# Calculated minimum optical phonon frequency, Debye temperature, longitudinal speed of sound and Poisson's ratio for crystals of space group Cmmm

Calculations with PBE in VASP gave the minimum optical phonon frequency, Debye temperature, longitudinal speed of sound and Poisson's ratio of 13 crystals of space group Cmmm shown in the table.

```
crystal   min. optical phonon at Γ (cm⁻¹)  elastic Debye temperature (K)  longitudinal speed of sound (km/s)  Poisson's ratio
VGaO4                              −387.8                          650.6                                 7.7           0.2801
Al4RuMo                             −88.9                          365.6                                 6.0           0.3746
Mg5ZnSe6                            −36.9                          365.0                                 5.1           0.2312
Hf4CN                                44.9                          370.7                                 5.0           0.2675
Nb4CN3                               96.3                          649.5                                 7.9           0.2786
Ni3Pd                               106.5                          422.1                                 5.5           0.3063
MnGeO4                              107.4                          654.7                                 7.9           0.3047
IrWO4                               109.8                          436.6                                 6.0           0.3427
GeSn3O8                             112.8                          543.6                                 6.8           0.2816
Ti2AlGa                             122.5                          494.0                                 6.5           0.2462
Sc5InN6                             145.3                          758.9                                 8.7           0.2113
MnSiO4                              155.1                          893.6                                 9.7           0.2559
WMoSi4                              172.7                          660.7                                 7.6           0.1621
```

- Crystals with a higher longitudinal speed of sound tend to have a higher Debye temperature.
- The tendency does not hold for Nb4CN3 compared with WMoSi4. Although Nb4CN3 has the higher longitudinal speed of sound (7.9 km/s, against 7.6 km/s for WMoSi4), its Debye temperature of 649.5 K is lower than the 660.7 K of WMoSi4.
- The largest value of longitudinal speed of sound belongs to MnSiO4 (9.7 km/s), the smallest to Hf4CN (5.0 km/s).

Where the phonon table shows a negative frequency, the frequency is imaginary, and the structure is not stable in this form.